# The net spin moments per atom of crystals that contain manganese

We calculate the net spin moments per atom of 6 crystals that contain manganese with SOGGA in VASP, and the following table reports the results. We take the crystal structures from relaxations carried out beforehand with PBEsol. The column of mean atomic masses follows from the formulas and owes nothing to the calculations.

```
crystal     structure  net moment per atom (μB)  mean atomic mass (u)
Mn3FeIr12       Im-3m                     0.511                 158.0
MnIr3      Cu3Au type                     0.476                 157.9
MnAg3          P4/mmm                     0.000                  94.6
Mn3Ga      Cu3Au type                     1.074                  58.6
Mn6AlGa        P4/mmm                     0.752                  53.3
Mn3Al      Cu3Au type                     1.139                  47.9
```

The mean atomic mass and the net spin moment per atom largely run against each other: where the mean atomic mass is higher, the net spin moment per atom is usually smaller. Mn3FeIr12 and MnAg3 depart from the trend. With a mean atomic mass of 158.0 u, Mn3FeIr12 exceeds MnAg3 (94.6 u), yet the net spin moment per atom of Mn3FeIr12, 0.511 μB, is larger than that of MnAg3, 0.000 μB.